# Computed density of states near the Fermi level and work function of selected films with (010) faces

Below are the density of states near the Fermi level and work function of 12 films with (010) faces, each obtained from an LDA calculation in VASP 6.6.1. The crystal structures were relaxed beforehand with PBEsol.

```
crystal         crystal structure                    film  DOS within 0.2 eV of the Fermi level (states/eV per atom)  work function (eV)
Ti3CN2(010)                  Immm                   4.2 Å                                                      0.433                 3.3
TiNb2CN2(010)                Imm2                   8.7 Å                                                      0.473                 3.4
HfTiNb2C4(010)               C2/m                   4.7 Å                                                      0.591                 4.2
Nb2AsP(010)                  Imm2                   5.1 Å                                                      0.919                 4.7
NiSn(010)                    Pnma                   9.5 Å                                                      0.531                 4.8
PtGe2(010)                   Pnnm                  15.5 Å                                                      0.457                 4.8
V2Cr3Mo5(010)                   –  11 Å, V at the surface                                                      0.894                 4.9
Al3CoRhRu(010)               Amm2                   4.1 Å                                                      1.125                 5.0
Ni2Ge(010)                   Pnma                   5.7 Å                                                      0.655                 5.1
MoCS(010)                  Cmc2_1                  20.2 Å                                                      0.414                 5.1
Si2GeC(010)                    Cm                   5.1 Å                                                      0.402                 5.3
IrRuO4(010)                     –  10 Å, O at the surface                                                      0.577                 6.1
```

IrRuO4(010) has the largest work function in the table (6.1 eV), and Ti3CN2(010) has the smallest work function (3.3 eV). Across these crystals, the density of states near the Fermi level does not follow the work function in any clear way. Al3CoRhRu(010) and MoCS(010) have nearly the same work function (5.0 eV and 5.1 eV) but clearly different density of states near the Fermi level (1.125 states/eV per atom and 0.414 states/eV per atom). Mean work function: 3.6 eV for the 3 crystals that contain titanium, 5.1 eV for the rest.